### Computed formation energy and band gap for a set of crystals of space group P4_2/m

The formation energy and band gap in this table belong to 6 crystals of space group P4_2/m and result from calculations with PBE in VASP 6.6.1. The column with the mean atomic mass follows from the formula and does not depend on the calculations.

| crystal | formation energy (eV/atom) | band gap (eV) | mean atomic mass (u) |
|---|---|---|---|
| BaSrHfSnO6 | -2.81 | 3.78 | 61.8 |
| SrCaZrTiO6 | -3.20 | 2.73 | 36.3 |
| ZrP2S6 | -0.68 | 1.55 | 38.4 |
| ZrAs2S6 | -0.45 | 0.85 | 48.2 |
| PdSe | -0.33 | 0.00 | 92.7 |
| PdS | -0.37 | 0.00 | 69.2 |

You can see a tendency for the band gap to be smaller where the formation energy is higher. The tendency breaks for BaSrHfSnO6 and SrCaZrTiO6. With -2.81 eV/atom against -3.20 eV/atom, the formation energy of BaSrHfSnO6 is higher, yet its band gap (3.78 eV) is larger than that of SrCaZrTiO6 (2.73 eV). If you average the formation energy over the 3 crystals that contain sulfur, you get -0.50 eV/atom. For the remaining crystals you get -2.11 eV/atom.